The band gaps of 11 crystals that contain oxygen were computed with optB88-vdW in VASP. The table collects the results. Structural relaxation had been done with r2SCAN before these calculations. The mean atomic mass is not a calculated result. It follows from the formula.

| crystal | mean atomic mass (u) | band gap (eV) |
|---|---|---|
| SrHfTi2O6 (P4/mmm) | 45.8 | 0.00 |
| VO2 (Pnma) | 27.6 | 0.00 |
| Ba3ZrTi2O9 (Pmm2) | 49.5 | 2.15 |
| TaNb3O8 (P2/m) | 49.0 | 0.00 |
| Hf3TiO8 (P-4m2) | 59.3 | 2.34 |
| Hf2GeO6 (C222) | 58.4 | 4.30 |
| BaHf2SnO6 (P4/mmm) | 70.9 | 3.25 |
| LaTiNO2 (I2_12_12_1) | 46.6 | 1.30 |
| Ca2IrO4 (Cmce) | 48.1 | 0.00 |
| LaZrNO2 (I2_12_12_1) | 55.2 | 2.29 |
| Ca2TaO4 (Cmce) | 46.4 | 0.00 |

In general, a higher mean atomic mass goes with a larger band gap, with some exceptions. For TaNb3O8 and LaTiNO2 the order is not as expected. TaNb3O8 has a higher mean atomic mass (49.0 u against 46.6 u) and a smaller band gap (0.00 eV against 1.30 eV). The 4 crystals that contain hafnium have a mean band gap of 2.47 eV. The others have a mean of 0.82 eV.